## Bismuth-doped crystals that contain germanium: calculated distance to the site's neighbours, change in volume per atom and substitution energy

The following values of distance to the site's neighbours, change in volume per atom and substitution energy for 16 bismuth-doped crystals that contain germanium are calculated, not measured. The calculations used r2SCAN as implemented in the unnamed plane-wave code.

<table>
<tr><th>crystal</th><th>crystal structure</th><th>defect</th><th>mean distance to neighbours (Å)</th><th>change in volume (%)</th><th>substitution energy (eV)</th></tr>
<tr><td>Ca3GeO</td><td>Imma</td><td>Bi-doped, cell of 30 atoms</td><td>3.4089</td><td>1.20</td><td>−0.065</td></tr>
<tr><td>Ge2Sb2Te5</td><td>Cm</td><td>Bi-doped, cell of 36 atoms</td><td>3.1499</td><td>0.74</td><td>−0.230</td></tr>
<tr><td>ThGeSe</td><td>I4/mmm</td><td>Bi-doped, cell of 30 atoms</td><td>3.1121</td><td>1.41</td><td>0.359</td></tr>
<tr><td>Si5Ge3Sn6</td><td>Cm</td><td>Bi-doped, cell of 28 atoms</td><td>2.8808</td><td>0.99</td><td>0.697</td></tr>
<tr><td>WSiGe</td><td>Amm2</td><td>Bi-doped, cell of 24 atoms</td><td>2.8170</td><td>3.55</td><td>2.994</td></tr>
<tr><td>PdPtGe</td><td>Pm</td><td>Bi-doped, cell of 27 atoms</td><td>2.8044</td><td>2.75</td><td>1.339</td></tr>
<tr><td>CdGeAs2</td><td>I-42d</td><td>Bi-doped, cell of 40 atoms</td><td>2.7625</td><td>2.43</td><td>1.238</td></tr>
<tr><td>ZnGeAs2</td><td>I-42d</td><td>Bi-doped, cell of 32 atoms</td><td>2.7470</td><td>2.85</td><td>1.375</td></tr>
<tr><td>Si4GeSn3</td><td>P-43m</td><td>Bi-doped, cell of 32 atoms</td><td>2.7466</td><td>2.66</td><td>1.260</td></tr>
<tr><td>CdCu2GeTe4</td><td>I-42m</td><td>Bi-doped, cell of 32 atoms</td><td>2.7169</td><td>0.38</td><td>1.161</td></tr>
<tr><td>Si5Ge7</td><td>C2</td><td>Bi-doped, cell of 36 atoms</td><td>2.6975</td><td>1.93</td><td>1.646</td></tr>
<tr><td>Si5Ge3</td><td>R3m</td><td>Bi-doped, cell of 32 atoms</td><td>2.6504</td><td>2.09</td><td>1.721</td></tr>
<tr><td>Ag2GeS3</td><td>Cmc2_1</td><td>Bi-doped, cell of 36 atoms</td><td>2.6487</td><td>1.62</td><td>1.149</td></tr>
<tr><td>Si3Ge2SnC2</td><td>P3m1</td><td>Bi-doped, cell of 32 atoms</td><td>2.5639</td><td>3.83</td><td>0.418</td></tr>
<tr><td>Cd2SiGeO6</td><td>R3</td><td>Bi-doped, cell of 40 atoms</td><td>2.1928</td><td>5.02</td><td>6.673</td></tr>
<tr><td>GeO2</td><td>Pbcn</td><td>Bi-doped, cell of 24 atoms</td><td>2.1528</td><td>7.46</td><td>4.310</td></tr>
</table>

The substitution energy ranges from −0.230 eV for Bi-doped Ge2Sb2Te5 to 6.673 eV for Bi-doped Cd2SiGeO6. There is a broad tendency for the change in volume per atom and the substitution energy to rise together, with some exceptions. The tendency does not hold for Bi-doped Si3Ge2SnC2 and Bi-doped Si5Ge7. Although Bi-doped Si3Ge2SnC2 has a larger change in volume per atom (3.83 %, against 1.93 % for Bi-doped Si5Ge7), its substitution energy of 0.418 eV is lower than the 1.646 eV of Bi-doped Si5Ge7. Splitting the table, the 3 crystals that contain oxygen give a mean substitution energy of 3.639 eV, while the others give 1.164 eV.